Lattice parameter a and density of crystals with the zinc-blende structure

Using VASP at the PBE+rVV10 level, we calculated the lattice parameter a and density of 6 crystals with the zinc-blende structure. The values are listed below. The mean atomic mass is determined by the formula and does not depend on the calculations.

| crystal | a (Å) | density (g/cm³) | mean atomic mass (u) |
|---|---|---|---|
| BeTe | 5.646 | 5.041 | 68.3 |
| ZnSe | 5.708 | 5.155 | 72.2 |
| GaAs | 5.723 | 5.126 | 72.3 |
| HgS | 5.961 | 7.297 | 116.3 |
| InAs | 6.156 | 5.403 | 94.9 |
| GaSb | 6.181 | 5.386 | 95.7 |

The density ranges from 5.041 g/cm³ for BeTe to 7.297 g/cm³ for HgS. If the crystals are compared in pairs, the one with the higher mean atomic mass usually also has the higher density. Compare GaAs with ZnSe: GaAs has the higher mean atomic mass (72.3 u against 72.2 u) but the lower density (5.126 g/cm³ against 5.155 g/cm³).